## Calculated density, formation energy and mean nearest-neighbour distance of crystals of space group R3m

The table below gathers 9 crystals of space group R3m and gives their density, formation energy and mean nearest-neighbour distance, all calculated with PBEsol in VASP.

| crystal | density (g/cm³) | formation energy (eV/atom) | mean nearest-neighbour distance (Å) |
|---|---|---|---|
| Si7Ge2Sn | 3.51 | 0.066 | 2.3863 |
| Si7Ge2Pb | 4.13 | 0.149 | 2.3914 |
| Si9Sn7 | 4.33 | 0.151 | 2.4886 |
| TiVSi | 4.61 | −0.114 | 2.4158 |
| Ga2In3As4P | 5.32 | −0.222 | 2.5134 |
| CeLuB6C6 | 5.73 | −0.058 | 1.6498 |
| GaIn3N4 | 6.74 | −0.115 | 2.0732 |
| Cs3RbAu7Sn2 | 8.82 | −0.317 | 2.9384 |
| In3Au2Sb | 9.95 | −0.179 | 2.8304 |

At one end of the range stands Si9Sn7, whose formation energy of 0.151 eV/atom is the highest here. At the other end is Cs3RbAu7Sn2, with −0.317 eV/atom. In most cases, the crystals with the higher formation energy turn out to be the ones with the lower density.

The trend does not always hold. Si9Sn7 has a higher formation energy than Si7Ge2Sn (0.151 eV/atom against 0.066 eV/atom), yet its density is higher: 4.33 g/cm³ compared with 3.51 g/cm³. Among the 4 entries that contain silicon, the mean formation energy is 0.063 eV/atom, while for the others it is −0.178 eV/atom.